Table of elastic constant C11 and density for crystals of space group Fm-3m that contain oxygen

Here we give the elastic constant C11 and density of 18 crystals of space group Fm-3m that contain oxygen. The values come from rigid-ion Morse calculations in LAMMPS.

| crystal | C11 (GPa) | density (g/cm³) |
|---|---|---|
| Ca6GeO8 | 226.9 | 3.51 |
| SrMgTi2O6 | 271.8 | 4.35 |
| SrCaTi2O6 | 271.0 | 4.52 |
| Ca2SiGeO6 | 305.3 | 4.56 |
| Sr6ZrO8 | 140.1 | 4.66 |
| Ca2TiSnO6 | 296.1 | 4.69 |
| Sr6GeO8 | 152.8 | 4.74 |
| BaCaTi2O6 | 251.5 | 5.04 |
| BaCaZr2O6 | 400.2 | 5.25 |
| BaSrTi2O6 | 239.3 | 5.55 |
| Sr2TiGeO6 | 269.9 | 5.59 |
| Ba6GeO8 | 125.2 | 5.61 |
| BaSrZr2O6 | 387.6 | 5.73 |
| Sr2ZrSnO6 | 330.8 | 5.74 |
| Ba2ZrTiO6 | 263.5 | 6.17 |
| BaCaSn2O6 | 286.9 | 6.27 |
| Ba2TiSnO6 | 240.0 | 6.66 |
| Ba2ZrSnO6 | 307.7 | 6.70 |

We see no clear link between the density and the elastic constant C11 in these data. The series Ca6GeO8 226.9 GPa, Sr6GeO8 152.8 GPa, Ba6GeO8 125.2 GPa replaces one element by heavier members of its group. The elastic constant C11 falls each time.

Group the crystals that contain germanium. There are 5 of them, with a mean elastic constant C11 of 216.0 GPa. The others average 283.6 GPa. Compare BaSrTi2O6 with Ba6GeO8. Their density is close, 5.55 g/cm³ and 5.61 g/cm³. But the elastic constant C11 is 239.3 GPa for BaSrTi2O6 and 125.2 GPa for Ba6GeO8.